RPBE calculations in VASP gave the ionisation energy, band gap and electron affinity listed here for 13 films with (010) faces. Structures: relaxed with PBEsol before these calculations.

| crystal | crystal structure | film | ionisation energy (eV) | band gap (eV) | electron affinity (eV) |
|---|---|---|---|---|---|
| SiGe(010) | Imm2 | 19.4 Å, H-capped | 4.271 | 0.4 | 3.842 |
| PtI2(010) | P2_1/c | 12.8 Å | 5.383 | 0.5 | 4.885 |
| Ge2SeS(010) | Cm | 5.8 Å | 4.558 | 0.6 | 3.989 |
| CaH2(010) | Pnma | 3.5 Å | 5.026 | 3.5 | 1.548 |
| Pb6SeS5(010) | C2/m | 18.9 Å | 4.005 | 0.2 | 3.844 |
| TaAlO4(010) | C2/c | 5.0 Å | 6.573 | 3.2 | 3.342 |
| Mg3ZnO4(010) | C2/m | 6.0 Å | 4.588 | 1.6 | 3.026 |
| Rb2S(010) | Pnma | 10.1 Å | 2.774 | 1.5 | 1.304 |
| ScAlGaN3(010) | Imm2 | 6.5 Å | 4.286 | 2.0 | 2.314 |
| Ta2O5(010) | Cmmm | 6.5 Å | 5.441 | 2.0 | 3.430 |
| YTaO4(010) | P2_1/c | 7.4 Å | 7.288 | 3.6 | 3.679 |
| HfO2(010) | P2_1/c | 7.8 Å | 3.554 | 1.7 | 1.814 |
| PbF2(010) | Pnma | 7.7 Å | 6.432 | 4.4 | 1.998 |

YTaO4(010) has the highest ionisation energy in the table, 7.288 eV, and Rb2S(010) the lowest, 2.774 eV. Crystals with a higher ionisation energy mostly have a larger band gap as well. Compare PtI2(010) and ScAlGaN3(010): the ionisation energy is 5.383 eV against 4.286 eV, so higher for PtI2(010), but the band gap of PtI2(010), 0.5 eV, is smaller than the 2.0 eV of ScAlGaN3(010). The same holds for SiGe(010) relative to Rb2S(010): with 4.271 eV against 2.774 eV, SiGe(010) has the higher ionisation energy, and its band gap is nevertheless smaller, at 0.4 eV against 1.5 eV. Averaged over the 3 crystals that contain tantalum, the ionisation energy is 6.434 eV, against 4.488 eV for the remainder.